Crystals that contain cerium: transverse speed of sound, volume per atom, Young's modulus and band gap

Calculations with PBEsol in the unnamed code gave the transverse speed of sound, volume per atom, Young's modulus and band gap of the 12 crystals that contain cerium in this table.

```
crystal  structure  transverse speed of sound (km/s)  volume per atom (Å³)  Young's modulus (GPa)  band gap (eV)
RbCeSeO       Pmm2                               1.6                  30.5                     28            0.0
CeNiAs    P6_3/mmc                               2.6                  18.5                    140            0.0
LaCe2O3      P-3m1                               3.1                  15.4                    212            0.0
Ce2GdO3      P-3m1                               3.1                  14.6                    229            0.0
Ce2YO3       P-3m1                               3.4                  14.4                    234            0.0
Ce3SnO8       C2/m                               2.9                  12.7                    166            1.8
Ce3ZrO8       C2/m                               3.5                  12.5                    223            2.0
Ce3ZrO8      Pm-3m                               3.5                  12.5                    223            2.0
Ce3ZrO8     P4/mmm                               3.4                  12.5                    222            1.9
Ce3HfO8       C2/m                               3.3                  12.5                    225            2.0
Ce3TiO8       C2/m                               2.6                  12.1                    127            1.8
CeZr3O8      Pm-3m                               3.9                  11.4                    263            2.2
```

As a tendency, the transverse speed of sound is higher where the Young's modulus is higher. An exception: Ce2GdO3 has a higher Young's modulus than Ce3ZrO8 (P4/mmm) (229 GPa against 222 GPa), and still its transverse speed of sound of 3.1 km/s is lower than that of Ce3ZrO8 (P4/mmm), 3.4 km/s. Averaged over the 4 crystals that contain zirconium, the transverse speed of sound is 3.6 km/s, against 2.8 km/s for the others.